Crystals that contain silicon: calculated formation energy and volume per atom

The formation energy and volume per atom given here for 11 crystals that contain silicon are results of PET-OMat-S calculations run in UPET 0.3.1.

| crystal | structure | formation energy (eV/atom) | volume per atom (Å³) |
|---|---|---|---|
| SiC3 | Cc | 0.641 | 7.5 |
| NbSi5Ge3C3 | P3m1 | 0.172 | 15.0 |
| Ru4SiGe | P4/mmm | 0.084 | 15.4 |
| Mg4SiGe3 | Amm2 | 0.002 | 19.5 |
| CoSiGe | half-Heusler | −0.255 | 14.0 |
| BaSi2 | P6/mmm | −0.333 | 25.4 |
| HfPt6Si6 | P6/mmm | −0.406 | 15.7 |
| WMoSi4 | P4/mmm | −0.410 | 13.6 |
| TaVSiC | R3m | −0.412 | 12.9 |
| ZrTiNi2Si4 | Pm | −0.565 | 13.8 |
| Hf2Si | I4/mcm | −0.735 | 18.7 |

The largest volume per atom in the table belongs to BaSi2, at 25.4 Å³, and the smallest to SiC3, at 7.5 Å³. Sorting by the formation energy gives no clear order in the volume per atom. The 3 crystals that contain carbon have a mean volume per atom of 11.8 Å³. The others have a mean volume per atom of 17.0 Å³.